We report the net spin moment per atom, lattice parameter a and degree of spin polarisation near the Fermi level of 8 crystals of space group P3m1 that contain rhodium. The values were obtained from PBEsol calculations in GPAW.

| crystal | net moment per atom (μB) | a (Å) | degree of spin polarisation (%) |
|---|---|---|---|
| Co2RhRu | 0.7 | 2.618 | 7.2 |
| Cu2PtRh | 0.1 | 2.661 | 7.8 |
| CoCuRhIr | 0.7 | 2.647 | 16.2 |
| Co2RhMo | 0.7 | 2.655 | 18.8 |
| Co2AgRh | 1.0 | 2.647 | 24.1 |
| Co2PtRh | 1.1 | 2.644 | 25.6 |
| AlCoRh | 0.3 | 2.697 | 35.6 |
| Ni2AgRh | 0.5 | 2.651 | 66.2 |

AlCoRh shows the largest lattice parameter a, 2.697 Å. At the other end, Co2RhRu has the smallest lattice parameter a, 2.618 Å. On the whole, the lattice parameter a and the net spin moment per atom move in opposite directions, with a larger lattice parameter a mostly matching a smaller net spin moment per atom. Co2AgRh and Co2RhRu run against this tendency. Co2AgRh has the larger lattice parameter a of the two (2.647 Å against 2.618 Å), yet its net spin moment per atom is larger (1.0 μB against 0.7 μB). A similar lattice parameter a does not guarantee a similar net spin moment per atom. CoCuRhIr and Co2PtRh have a lattice parameter a of 2.647 Å and 2.644 Å but a net spin moment per atom of 0.7 μB and 1.1 μB.